For 6 films that contain titanium the calculated work function and density of states near the Fermi level are given below. The calculations used BLYP and were run in SIESTA. Structural relaxation was done beforehand with PBE.

| crystal | crystal structure | film | work function (eV) | DOS within 0.2 eV of the Fermi level (states/eV per atom) |
|---|---|---|---|---|
| YTiSi(100) | P4/nmm | 4.0 Å | 1.988 | 0.868 |
| TiNiSiGe(100) | Pmn2_1 | 7.7 Å | 3.805 | 0.564 |
| HfTiN(100) | Pmn2_1 | 6.3 Å | 2.394 | 0.973 |
| TiCu(11-20) | WC type | 4.1 Å | 2.953 | 1.324 |
| TiSi2(001) | Cmcm | 7.2 Å | 3.883 | 0.461 |
| TiVSi4(010) | Amm2 | 3.5 Å | 3.976 | 1.202 |

The density of states near the Fermi level is highest for TiCu(11-20), with 1.324 states/eV per atom, and lowest for TiSi2(001), with 0.461 states/eV per atom. In this table I see no clear relation between work function and density of states near the Fermi level.